This table holds work function, density of states near the Fermi level and surface energy of 9 films that contain niobium, each computed with PBE using VASP.

```
crystal         crystal structure    film  work function (eV)  DOS within 0.2 eV of the Fermi level (states/eV per atom)  surface energy (J/m²)
TiNb2C3(010)                 Immm   4.4 Å               3.493                                                      0.433                   1.66
TaNbGa6(010)                 C2/m   3.8 Å               4.244                                                      0.617                   1.43
TiNbGe4(110)                 F222   8.7 Å               4.062                                                      0.735                   1.69
HfNb3N4(100)                 Imm2   4.5 Å               3.863                                                      0.694                   2.38
Nb5CN4(001)                  I4/m   4.4 Å               3.189                                                      0.467                   1.13
TiNb3N4(11-20)              P-6m2   7.4 Å               4.015                                                      0.518                   2.68
Ti4NbN5(100)                 I4/m  10.2 Å               2.982                                                      0.432                   1.68
Ti3NbN4(110)               P4/mmm   8.6 Å               2.858                                                      0.465                   1.17
Sr2TiNbO6(100)               I4/m   8.5 Å               2.974                                                      0.334                   1.14
```

Where the work function is larger, the density of states near the Fermi level is higher in most cases. Not every pair follows this. For Ti4NbN5(100) the work function is 2.982 eV, for Ti3NbN4(110) it is 2.858 eV, yet the density of states near the Fermi level of Ti4NbN5(100), at 0.432 states/eV per atom, is lower than the 0.465 states/eV per atom of Ti3NbN4(110). With almost equal work function, 4.062 eV for TiNbGe4(110) and 4.015 eV for TiNb3N4(11-20), the two still differ clearly in density of states near the Fermi level, at 0.735 states/eV per atom and 0.518 states/eV per atom.